### Table of crystals of three elements: volume per atom, formation energy and minimum direct gap

Below, the volume per atom, formation energy and minimum direct gap of 16 crystals of three elements are shown. These values were obtained from WC calculations in SIESTA 5.4.2. The mean atomic mass is fixed by the formula. It is not obtained from the calculations.

```
crystal           volume per atom (Å³)  formation energy (eV/atom)  mean atomic mass (u)  minimum direct gap (eV)
Mg3ZnO4 (R-3m)                     9.6                      -2.634                    25                      3.3
PbZrO3 (P4mm)                     14.4                      -2.685                    69                      2.5
LaOF (R-3m)                       15.7                      -4.007                    58                      4.3
Li2AgF3 (P-3m1)                   10.1                      -2.374                    30                      2.3
SnPb5Te6 (C2/m)                   33.5                      -0.371                   160                      0.5
In4AsP3 (Pm)                      26.4                      -0.185                    78                      0.4
Ge3Te2S (P-3m1)                   24.1                      -0.169                    84                      0.2
HfGeO4 (I-4m2)                    12.5                      -2.543                    53                      2.9
GaIn3P4 (Pmm2)                    24.5                      -0.234                    67                      0.7
RbO3F (R3m)                       19.4                      -0.485                    30                      2.2
Ta3VS10 (Amm2)                    27.2                      -0.627                    65                      0.3
GaIn2N3 (Immm)                    11.8                      -0.049                    57                      0.2
NbBO4 (I4_1/amd)                   8.9                      -2.747                    28                      2.7
Si2GeO6 (C222)                    14.7                      -2.252                    25                      4.4
MgZnSe2 (Pmn2_1)                  24.8                      -0.927                    62                      1.9
AlGa2N3 (Cmc2_1)                  11.2                      -1.042                    35                      2.7
```

On the whole, the mean atomic mass is higher in crystals whose volume per atom is larger. The trend is not without exceptions. Against this tendency, the mean atomic mass of Ta3VS10 (65 u) is lower than that of Ge3Te2S (84 u), although Ta3VS10 has a larger volume per atom (27.2 Å³ against 24.1 Å³). If only the 7 crystals that contain oxygen are taken, the mean volume per atom is 13.6 Å³. For the others, the mean is 21.5 Å³. At the top of the range in volume per atom stands SnPb5Te6, with 33.5 Å³. At the bottom stands NbBO4, with 8.9 Å³.